Point defects in crystals that contain silicon and their maximum shift of a host atom and maximum gap near the Fermi level

This table covers maximum shift of a host atom and maximum gap near the Fermi level for 13 point defects in crystals that contain silicon. The numbers come from calculations. They were run in Quantum ESPRESSO with PBE.

```
crystal,crystal structure,defect,max. shift of a host atom (Å),max. gap near the Fermi level (eV)
Si,diamond,"Si interstitial, cell of 55 atoms",0.1,0.566
ZnSiN2,P3m1,"N vacancy (next to 1 Si), cell of 35 atoms",0.3,0.569
SiC,P3m1,"C vacancy (site 5 of 5), cell of 39 atoms",0.0,0.812
TiSiC2,P6_3mc,"H interstitial, cell of 33 atoms",0.8,1.042
Si4GeSnN8,Pm,"Si vacancy (site 1 of 4), cell of 27 atoms",0.3,1.258
Si5GeN8,Pm,"N vacancy (site 1 of 8), cell of 27 atoms",0.2,1.414
Si3Ge3N8,R3,"Ge vacancy, cell of 27 atoms",0.1,2.038
SiGe5N8,Pm,"O interstitial, cell of 29 atoms",0.5,2.242
SiGeO4,Cmmm,"Si-on-Ge antisite, cell of 24 atoms",0.1,2.813
Hf2SiGeO8,I-4,"Hf vacancy (site 1 of 2), cell of 23 atoms",0.5,3.605
Al2SiO5,Pnma,"Al vacancy (4-fold site), cell of 31 atoms",0.3,4.314
Si5P6O25,R-3,"Si vacancy (site 3 of 3), cell of 35 atoms",0.2,5.157
SiO2,P3_121,"Li interstitial, cell of 28 atoms",0.2,5.448
```

The top value of the maximum gap near the Fermi level belongs to the Li interstitial in SiO2: 5.448 eV. The bottom value belongs to the Si interstitial in Si: 0.566 eV. The maximum shift of a host atom and the maximum gap near the Fermi level show no clear relation in this table. The mean maximum gap near the Fermi level is 4.267 eV for the 5 crystals that contain oxygen. It is 1.243 eV for the remaining ones.